### A table of crystals of space group P6_3/mmc that contain fluorine with their density and volume per atom

We consider 8 crystals of space group P6_3/mmc that contain fluorine. Their density and volume per atom, given in the table, are results of PBE calculations carried out in VASP. The column of mean atomic masses is derived from the formulas and not from the calculations.

| crystal | density (g/cm³) | mean atomic mass (u) | volume per atom (Å³) |
|---|---|---|---|
| Li3SF | 1.993 | 14.4 | 12.0 |
| CuF | 5.388 | 41.3 | 12.7 |
| KBF3 | 2.670 | 21.4 | 13.3 |
| SiF | 2.881 | 23.5 | 13.6 |
| Zn3F | 5.628 | 53.8 | 15.9 |
| CdF2 | 5.136 | 50.1 | 16.2 |
| La2OF2 | 5.754 | 66.4 | 19.1 |
| DyMgF | 5.269 | 68.6 | 21.6 |

The volume per atom is largest for DyMgF, which reaches 21.6 Å³, and smallest for Li3SF, which has 12.0 Å³. In most cases, the crystals whose mean atomic mass is higher are also those whose volume per atom is larger. One exception is CuF. Its mean atomic mass of 41.3 u exceeds the 21.4 u of KBF3, while its volume per atom, at 12.7 Å³, is smaller than that of KBF3, at 13.3 Å³.

PBE usually gives volumes slightly larger than measured, and hence densities slightly too low.